**Density of states near the Fermi level and Fermi velocity across crystals of two elements**

Calculated density of states near the Fermi level and Fermi velocity for 7 crystals of two elements. Method: LDA+SOC. Code: VASP. Geometry came from an earlier relaxation with PBEsol, not with the method used here. The mean atomic mass column comes from the formula, not from the calculations.

| crystal | structure | DOS within 0.2 eV of the Fermi level (states/eV per atom) | mean Fermi velocity (×10⁵ m/s) | mean atomic mass (u) |
|---|---|---|---|---|
| NaP | P4/mmm | 0.3 | 10.9 | 26.98 |
| NaBi | P4/mmm | 0.3 | 9.2 | 115.98 |
| NaSn | P4/mmm | 0.4 | 9.6 | 70.85 |
| CuW | CsCl type | 1.0 | 3.9 | 123.69 |
| AgW | CsCl type | 1.2 | 3.5 | 145.86 |
| AuW | CsCl type | 1.2 | 3.2 | 190.41 |
| IrW | CsCl type | 1.6 | 4.0 | 188.03 |

- Where the density of states near the Fermi level is higher, the mean atomic mass is mostly higher as well.
- Not all pairs follow. For NaSn, density of states near the Fermi level is 0.4 states/eV per atom and mean atomic mass is 70.85 u. For NaBi, density of states near the Fermi level is 0.3 states/eV per atom and mean atomic mass is 115.98 u. So the higher density of states near the Fermi level comes with the lower mean atomic mass here.
- 3 crystals contain sodium. Their mean density of states near the Fermi level is 0.3 states/eV per atom. The others average 1.2 states/eV per atom.